### Crystals of space group I2_12_12_1: band gap and formation energy

The table below lists band gap and formation energy for 6 crystals of space group I2_12_12_1, calculated with PBE in SIESTA 5.4.2. Unlike the other columns, mean atomic mass follows from the formula and was not calculated. The calculated band gaps here are from PBE, which usually underestimates them compared with measurement. These results don't establish that all the crystals can be made. A few exist only on paper.

| crystal | band gap (eV) | mean atomic mass (u) | formation energy (eV/atom) |
|---|---|---|---|
| GaAuSeS | 0.000 | 94 | -0.350 |
| GaCuSeS | 0.377 | 61 | -0.550 |
| In2SbAs | 0.000 | 107 | -0.185 |
| LiGaSeS | 2.400 | 47 | -1.054 |
| GaAgSeS | 0.635 | 72 | -0.522 |
| CdCO | 0.167 | 47 | 0.268 |

- Formation energy and band gap run against each other here: a higher formation energy mostly comes with a smaller band gap.
- CdCO goes against this: its formation energy is higher than that of GaAuSeS (0.268 eV/atom against -0.350 eV/atom), yet its band gap is larger (0.167 eV against 0.000 eV).
- For GaCuSeS -0.550 eV/atom, GaAgSeS -0.522 eV/atom, GaAuSeS -0.350 eV/atom, where one element moves down its group, each step gives a larger value of formation energy.